# A table of computed change in volume per atom and substitution energy for point defects in crystals that contain aluminium

Computed values of the change in volume per atom and substitution energy are given for 8 point defects in crystals that contain aluminium. We used PET-OMat-S within UPET 0.3.1.

| crystal | crystal structure | defect | change in volume (%) | substitution energy (eV) |
|---|---|---|---|---|
| AlInSbAs | R3m | Ge-doped, cell of 28 atoms | -0.4 | 0.741 |
| Al2AsP | P3m1 | Se-doped, +1.2% biaxial strain in the (0001) plane, cell of 36 atoms | 0.2 | 0.093 |
| Al3Ga2InN6 | P1 | Mn-doped, cell of 36 atoms | 0.8 | 3.379 |
| Al2GaInO6 | Cm | Cd-doped, cell of 30 atoms | 5.3 | 5.876 |
| AlRu | CsCl type | Pb-doped, cell of 32 atoms | 2.7 | 2.450 |
| AlMo3 | Pm-3n | Ge-doped, cell of 32 atoms | 0.0 | 0.004 |
| Al3Cu2 | P-3m1 | Hg-doped, +1.6% biaxial strain in the (0001) plane, cell of 45 atoms | 0.5 | 0.544 |
| AlAs | zinc blende | P-doped, cell of 32 atoms | -0.8 | -0.261 |

Among these crystals, the change in volume per atom is largest for Cd-doped Al2GaInO6 (5.3 %). It is smallest for P-doped AlAs (-0.8 %). In most cases, the crystals with a larger change in volume per atom also have a higher substitution energy. The trend does not hold for Se-doped Al2AsP and Ge-doped AlInSbAs. Se-doped Al2AsP has a change in volume per atom of 0.2 %, which is larger than the -0.4 % of Ge-doped AlInSbAs. Its substitution energy of 0.093 eV is still lower than the 0.741 eV of Ge-doped AlInSbAs. Each defect is neutral. Its energy is computed for atoms exchanged with the pure elements.